Listed below are 10 crystals of three elements with their Fermi velocities, as obtained from PBE calculations in Quantum ESPRESSO. All structures had been relaxed with PBEsol before these calculations. Mean atomic masses are taken from the formulas, not from the calculations.

```
crystal	structure	mean Fermi velocity (×10⁵ m/s)	mean atomic mass (u)
NbWMo2	Heusler	7.279	117.2
InNiSb2	P-4m2	5.175	104.3
Ni2NCl	P-4m2	1.437	41.7
Nb2CoCu	Pm	2.788	77.1
Al2NiAg	R-3m	7.471	55.1
TiNbMo2	Imm2	4.380	83.2
GeSiC2	Pmm2	7.526	31.2
TiNbSi2	Pmm2	4.599	49.2
CoNiRu2	Pmmm	3.637	79.9
In2SbAs	Cm	8.799	106.6
```

Of all entries, In2SbAs has the highest Fermi velocity, 8.799 ×10⁵ m/s, and Ni2NCl the lowest Fermi velocity, 1.437 ×10⁵ m/s. Between mean atomic mass and Fermi velocity there is no evident correlation here.